# Crystals that contain cobalt: maximum zone-centre phonon frequency without LO shift, minimum optical phonon frequency and formation energy

For 18 crystals that contain cobalt, I ran MACE-MPA-0 calculations in MACE and collected the maximum zone-centre phonon frequency without LO shift, minimum optical phonon frequency and formation energy in the table below.

<table>
<tr><th>crystal</th><th>max. phonon at Γ, no LO shift (cm⁻¹)</th><th>min. optical phonon at Γ (cm⁻¹)</th><th>formation energy (eV/atom)</th></tr>
<tr><td>Lu2CoRhC2 (Pmmm)</td><td>833</td><td>24</td><td>-0.4399</td></tr>
<tr><td>FeCoNi2B4 (Pm)</td><td>719</td><td>157</td><td>-0.2971</td></tr>
<tr><td>Al4CoPt (P4/mmm)</td><td>374</td><td>106</td><td>-0.5528</td></tr>
<tr><td>Al4Co3Ni4 (P3m1)</td><td>363</td><td>77</td><td>-0.3300</td></tr>
<tr><td>CoNiMoSi6 (Imm2)</td><td>361</td><td>130</td><td>-0.2679</td></tr>
<tr><td>Al2CoNi (Cmcm)</td><td>348</td><td>131</td><td>-0.6206</td></tr>
<tr><td>HfTa2NbCo6Ge2 (P3m1)</td><td>319</td><td>63</td><td>-0.3746</td></tr>
<tr><td>Nb5Co11 (P4mm)</td><td>293</td><td>72</td><td>-0.0640</td></tr>
<tr><td>FeCoAs2 (Pmn2_1)</td><td>287</td><td>123</td><td>-0.2643</td></tr>
<tr><td>CoPd3SiGe3 (Pm)</td><td>274</td><td>83</td><td>-0.4249</td></tr>
<tr><td>Co3Se4 (Fd-3m)</td><td>251</td><td>92</td><td>-0.2860</td></tr>
<tr><td>Co2Rh (C2/m)</td><td>243</td><td>102</td><td>0.0669</td></tr>
<tr><td>CoNi2Pt (C2/m)</td><td>238</td><td>108</td><td>-0.0341</td></tr>
<tr><td>CoCuPt (P3m1)</td><td>234</td><td>82</td><td>0.0272</td></tr>
<tr><td>FeCo6 (R-3m)</td><td>233</td><td>54</td><td>0.0376</td></tr>
<tr><td>CoRu (NiAs type)</td><td>214</td><td>110</td><td>0.1779</td></tr>
<tr><td>Cr6CoMo (P-6m2)</td><td>209</td><td>-66</td><td>0.3513</td></tr>
<tr><td>CoNiSn4 (P4/mmm)</td><td>190</td><td>65</td><td>-0.1351</td></tr>
</table>

Of all entries, Cr6CoMo has the highest formation energy (0.3513 eV/atom), while the formation energy of Al2CoNi is lowest (-0.6206 eV/atom). There is a tendency for the formation energy to be lower where the maximum zone-centre phonon frequency without LO shift is higher. The trend breaks for CoNiMoSi6 and CoPd3SiGe3. Although CoNiMoSi6 has the higher maximum zone-centre phonon frequency without LO shift of the two (361 cm⁻¹ and 274 cm⁻¹), its formation energy is higher, at -0.2679 eV/atom against -0.4249 eV/atom. Read the negative values in the phonon table as imaginary frequencies. An imaginary frequency tells you the structure is not stable in this form.